## Crystals of space group Cm: calculated Debye temperature and Poisson's ratio

Listed below are 14 crystals of space group Cm together with their Debye temperature and Poisson's ratio, as calculated with MACE-MPA-0 using MACE 0.3.16. Whether each of these crystals can actually be made is not established by such calculations. Some are known only on paper.

```
crystal,elastic Debye temperature (K),Poisson's ratio
ScZn2Al3O8,626,0.3235
Sc2TiSiO7,599,0.3143
Ti3VO8,565,0.3422
GdAl2GaO6,466,0.3342
GdGa3O6,371,0.3534
Zn3CdO4,330,0.3734
YScAsTe,310,0.2408
MgCd2CoO4,289,0.3928
AlGa3SbAs3,278,0.2886
AlGa2Sb3As4P2,235,0.3174
In5Sb2P3,221,0.3226
MgHgS2,216,0.3512
Cu2GeSe3,206,0.3591
ScInSe3,190,0.2765
```

No clear trend connects the Poisson's ratio with the Debye temperature among these crystals. A mean Poisson's ratio of 0.2823 is found for the 3 crystals that contain arsenic, compared with 0.3403 for the rest. The highest Poisson's ratio in the table belongs to MgCd2CoO4 (0.3928), the lowest to YScAsTe (0.2408).